The Young's modulus, elastic constant C11, elastic constant C13 and elastic constant C33 of crystals of space group P3m1 that contain tellurium

What follows is a table of 9 crystals of space group P3m1 that contain tellurium. For each, the Young's modulus, elastic constant C11, elastic constant C13 and elastic constant C33 come from calculations with PET-MAD-S 1.6, carried out in UPET 0.3.1.

<table>
<tr><th>crystal</th><th>Young's modulus (GPa)</th><th>C11 (GPa)</th><th>C13 (GPa)</th><th>C33 (GPa)</th></tr>
<tr><td>Cd4Hg2Te3Se3</td><td>34.1</td><td>59.14</td><td>28.85</td><td>72.23</td></tr>
<tr><td>AlGaAg2Te4</td><td>30.3</td><td>59.48</td><td>29.29</td><td>78.06</td></tr>
<tr><td>Cd2HgTe2S</td><td>36.8</td><td>63.96</td><td>29.88</td><td>72.99</td></tr>
<tr><td>Hg4TeS3</td><td>37.1</td><td>67.09</td><td>34.73</td><td>82.97</td></tr>
<tr><td>Mg2Zn3HgTe6</td><td>44.6</td><td>67.34</td><td>24.91</td><td>75.73</td></tr>
<tr><td>Cd6Te2SeS3</td><td>41.2</td><td>70.58</td><td>35.52</td><td>77.76</td></tr>
<tr><td>Zn2HgTe2S</td><td>53.8</td><td>75.05</td><td>31.84</td><td>96.63</td></tr>
<tr><td>Cd4TeS3</td><td>42.5</td><td>75.41</td><td>39.18</td><td>82.06</td></tr>
<tr><td>Zn4TeS3</td><td>80.1</td><td>107.66</td><td>38.01</td><td>130.43</td></tr>
</table>

Crystals with a higher elastic constant C13 tend to have a higher elastic constant C11 as well. The tendency does not hold everywhere. Compared with Mg2Zn3HgTe6, AlGaAg2Te4 has a higher elastic constant C13 (29.29 GPa against 24.91 GPa) but a lower elastic constant C11 (59.48 GPa against 67.34 GPa). No crystal here exceeds Cd4TeS3 in elastic constant C13, which reaches 39.18 GPa, and none falls below Mg2Zn3HgTe6, at 24.91 GPa. Along Zn4TeS3 38.01 GPa, Cd4TeS3 39.18 GPa, Hg4TeS3 34.73 GPa, which differ only in one element from the same group, the elastic constant C13 neither rises nor falls all the way through.